For 12 films with (100) faces, the band gap and ionisation energy given below were calculated with rev-vdW-DF2 using CP2K. Before these calculations, the structures had been relaxed using PBEsol.

```json
[
  {"crystal": "GaInS2(100)", "crystal structure": "Pmn2_1", "film": "5.7 Å", "band gap (eV)": 0.8, "ionisation energy (eV)": 5.6},
  {"crystal": "BaCu2S2(100)", "crystal structure": "I4/mmm", "film": "7.7 Å", "band gap (eV)": 0.4, "ionisation energy (eV)": 3.9},
  {"crystal": "PbBrF(100)", "crystal structure": "P4/nmm", "film": "8.3 Å", "band gap (eV)": 3.4, "ionisation energy (eV)": 6.6},
  {"crystal": "SrTiO3(100)", "crystal structure": "I4/mcm", "film": "8.2 Å", "band gap (eV)": 2.4, "ionisation energy (eV)": 6.5},
  {"crystal": "ZnSb2O6(100)", "crystal structure": "P4_2/mnm", "film": "7.0 Å", "band gap (eV)": 1.5, "ionisation energy (eV)": 8.4},
  {"crystal": "ZrHfO4(100)", "crystal structure": "Pmmn", "film": "7.1 Å", "band gap (eV)": 3.5, "ionisation energy (eV)": 6.1},
  {"crystal": "ZnCd2SeS2(100)", "crystal structure": "I-4m2", "film": "6.1 Å", "band gap (eV)": 1.5, "ionisation energy (eV)": 5.7},
  {"crystal": "CsCSN(100)", "crystal structure": "Pnma", "film": "11.9 Å", "band gap (eV)": 3.8, "ionisation energy (eV)": 5.4},
  {"crystal": "BaAl2Te4(100)", "crystal structure": "I422", "film": "12.7 Å", "band gap (eV)": 1.8, "ionisation energy (eV)": 5.4},
  {"crystal": "Cd5TeSe2S2(100)", "crystal structure": "Imm2", "film": "4.3 Å", "band gap (eV)": 2.0, "ionisation energy (eV)": 5.8},
  {"crystal": "MgScSe2I(100)", "crystal structure": "I-4m2", "film": "4.3 Å", "band gap (eV)": 1.7, "ionisation energy (eV)": 5.3},
  {"crystal": "HfO2(100)", "crystal structure": "P4_2/nmc", "film": "5.4 Å", "band gap (eV)": 2.6, "ionisation energy (eV)": 4.9}
]
```

ZnSb2O6(100) shows the highest ionisation energy in the table (8.4 eV), while BaCu2S2(100) shows the lowest ionisation energy (3.9 eV). No consistent trend connects the band gap with the ionisation energy in this table. Averaged over the 4 crystals that contain oxygen, the ionisation energy is 6.5 eV, compared with 5.5 eV for the remaining entries.